## Crystals that contain carbon, computed density of states near the Fermi level and Fermi velocity

The table below lists the density of states near the Fermi level and Fermi velocity of 9 crystals that contain carbon, calculated with LAK in VASP. Prior to these calculations, all structures had been relaxed using LDA. The mean atomic mass listed in the table is not a calculated result. It follows directly from the chemical formula. The calculations say nothing about whether all of these crystals can be made. Some of them have not been made and exist only as proposals.

| crystal | structure | DOS within 0.2 eV of the Fermi level (states/eV per atom) | mean Fermi velocity (×10⁵ m/s) | mean atomic mass (u) |
|---|---|---|---|---|
| TiCrCN | P4/mmm | 0.2 | 3.9 | 31.5 |
| ZrHfCN | R3m | 0.2 | 9.2 | 73.9 |
| HfTaCN | R3m | 0.3 | 8.4 | 96.4 |
| TiWC2 | R-3m | 0.3 | 6.7 | 63.9 |
| HfNbCN | R3m | 0.3 | 7.1 | 74.4 |
| TaWC2 | R-3m | 0.3 | 8.1 | 97.2 |
| HfVCN | R3m | 0.4 | 4.3 | 63.9 |
| TiMoCN | P4/mmm | 0.5 | 6.4 | 42.5 |
| TiVCN | P4/mmm | 0.5 | 5.3 | 31.2 |

ZrHfCN shows the highest Fermi velocity, 9.2 ×10⁵ m/s, whereas TiCrCN shows the lowest, 3.9 ×10⁵ m/s. Crystals with a higher Fermi velocity tend to have a higher mean atomic mass as well. Comparing ZrHfCN with TaWC2 gives a counterexample. The Fermi velocity is higher for ZrHfCN (9.2 ×10⁵ m/s against 8.1 ×10⁵ m/s), while the mean atomic mass is lower (73.9 u against 97.2 u).